**Change in volume per atom and distance to the site's neighbours of point defects in crystals that contain germanium**

The table below lists the change in volume per atom and distance to the site's neighbours of 12 point defects in crystals that contain germanium, all calculated with LDA in CP2K.

| crystal | crystal structure | defect | change in volume (%) | mean distance to neighbours (Å) |
|---|---|---|---|---|
| Si2GeSn | Pmm2 | 25% B, +1.5% biaxial strain in the (001) plane | −5.877 | 2.13 |
| Ge6Te5S | P1 | C-doped, cell of 24 atoms | −2.873 | 2.86 |
| Si3Ge | P-6m2 | 4.17% P | −0.340 | 2.36 |
| Zr5Ge3 | P6_3/mcm | 16.7% Ga | 0.359 | 2.92 |
| Si2Ge3Sn5 | R3m | Sb-doped, cell of 30 atoms | 0.513 | 2.77 |
| Si3Ge2Sn | P3m1 | 25% Pb | 0.524 | 2.56 |
| Si3Ge2C | P3m1 | 8.33% Ga, +2.25% biaxial strain in the (0001) plane | 0.757 | 2.40 |
| Co4Si3Ge | R3 | 25% Ni | 0.986 | 2.52 |
| RbLaGe2O6 | P4/mmm | 8.33% N | 1.003 | 1.90 |
| SiGe | P-3m1 | 4.17% Pb | 1.291 | 2.52 |
| CdGeAs2 | Aem2 | 25% Sb | 3.282 | 2.65 |
| GeSnO4 | I-4m2 | Bi-doped, cell of 30 atoms | 3.504 | 2.15 |

We looked for a trend between the distance to the site's neighbours and the change in volume per atom here and found none worth stating. In the change in volume per atom column the two ends are Bi-doped GeSnO4 and Si2GeSn with 25% B: Bi-doped GeSnO4 has the largest change in volume per atom with 3.504 %, and Si2GeSn with 25% B the smallest change in volume per atom with −5.877 %.